Computed Fermi velocity and density of states near the Fermi level in crystals that contain rhodium

For 11 crystals that contain rhodium, the Fermi velocity and density of states near the Fermi level were calculated with r2SCAN, using the unnamed code. The values are collected below. Before these calculations, the structures had been relaxed with PBEsol. The mean atomic mass is read off the formula, so it does not depend on the calculations.

| crystal | structure | mean atomic mass (u) | mean Fermi velocity (×10⁵ m/s) | DOS within 0.2 eV of the Fermi level (states/eV per atom) |
|---|---|---|---|---|
| TaCo2Rh | P4/mmm | 100.4 | 3.55 | 0.638 |
| TiAlCuRh | P4mm | 60.3 | 3.46 | 0.658 |
| TiAlRhIr | P4mm | 92.5 | 3.29 | 0.718 |
| TiAlNiRh | P4mm | 59.1 | 3.31 | 0.739 |
| CoRh | C2/m | 80.9 | 3.63 | 0.821 |
| RhMo | R-3m | 99.4 | 6.33 | 0.848 |
| RhIr3 | C2/m | 169.9 | 5.93 | 0.919 |
| CoPt2Rh | C2/m | 138.0 | 3.95 | 0.923 |
| CoRhIr2 | C2/m | 136.6 | 4.29 | 0.932 |
| CoNi2Rh | C2/m | 69.8 | 3.48 | 0.938 |
| CoPd2Rh | C2/m | 93.7 | 3.58 | 0.945 |

The Fermi velocity is highest for RhMo (6.33 ×10⁵ m/s) and lowest for TiAlRhIr (3.29 ×10⁵ m/s). Crystals with a higher mean atomic mass mostly have a higher Fermi velocity as well, though not in every case. Compare CoPt2Rh and RhMo: the mean atomic mass is 138.0 u for CoPt2Rh and 99.4 u for RhMo, while the Fermi velocity is 3.95 ×10⁵ m/s and 6.33 ×10⁵ m/s. So here the higher mean atomic mass goes with the lower Fermi velocity. The mean Fermi velocity is 3.35 ×10⁵ m/s for the 3 crystals that contain titanium and 4.34 ×10⁵ m/s for those that do not. Calculations of this kind do not show whether all of these crystals can be made. Some of them exist only on paper.